We calculated the net spin moment per atom and formation energy of 8 crystals of space group Pm with PBE, using GPAW, and collect the results in the table below. The mean atomic mass is determined by the composition and is therefore not an outcome of the calculations.

| crystal | net moment per atom (μB) | mean atomic mass (u) | formation energy (eV/atom) |
|---|---|---|---|
| Hf2TiVO8 | 0.08 | 49 | -2.96 |
| Hf2TiVS8 | 0.08 | 59 | -1.15 |
| Hf2TiVSe8 | 0.08 | 91 | -0.90 |
| CeYZn2Cu2P4 | 0.09 | 61 | -0.78 |
| Mg3CdCo2Te6 | 0.45 | 89 | -0.37 |
| LiZnAl4Fe2Ni4 | 0.10 | 44 | -0.36 |
| AlCoCu | 0.21 | 50 | -0.09 |
| MnCoBi2Sb2 | 0.39 | 129 | 0.05 |

Separating the 3 crystals that contain cobalt from the rest gives mean values of the net spin moment per atom of 0.35 μB and 0.09 μB, respectively. For the majority of entries, a crystal whose formation energy is higher than that of another also has a larger net spin moment per atom. For AlCoCu and Mg3CdCo2Te6 the trend is reversed: AlCoCu has the higher formation energy of the two (-0.09 eV/atom against -0.37 eV/atom), while its net spin moment per atom is smaller (0.21 μB against 0.45 μB).